### Computed surface energy, work function and maximum atomic spin moment for a set of films with (110) faces

For 7 films with (110) faces, the surface energy, work function and maximum atomic spin moment were determined by calculation. The method was PBEsol+SOC and the code was VASP. Prior to these calculations, all structures were relaxed using PBEsol.

| crystal | crystal structure | film | surface energy (J/m²) | work function (eV) | max. spin moment of an atom (μB) |
|---|---|---|---|---|---|
| Fe(110) | bcc | 5.9 Å | 2.93 | 5.03 | 2.53 |
| CoNi(110) | P4/mmm | 5.1 Å | 2.84 | 4.91 | 1.89 |
| MnAlCo2(110) | Heusler | 6.0 Å | 2.70 | 4.77 | 3.08 |
| FeNi(110) | P4/mmm | 3.5 Å | 2.68 | 4.74 | 2.83 |
| Mn2GaCo(110) | F-43m | 4.0 Å | 2.42 | 4.31 | 3.72 |
| Al2GaCo3(110) | P4/mmm | 4.0 Å | 2.30 | 4.75 | 0.71 |
| Mn2PdPt(110) | Pmmm | 4.4 Å | 1.59 | 4.57 | 3.94 |

In broad terms, the surface energy tends to be higher where the work function is larger. Al2GaCo3(110) and FeNi(110) run counter to this tendency. The work function of Al2GaCo3(110) (4.75 eV) exceeds that of FeNi(110) (4.74 eV), whereas the surface energy of Al2GaCo3(110) (2.30 J/m²) is lower than that of FeNi(110) (2.68 J/m²). Among the 3 crystals that contain manganese, the mean surface energy is 2.24 J/m². The remaining crystals have a mean of 2.69 J/m².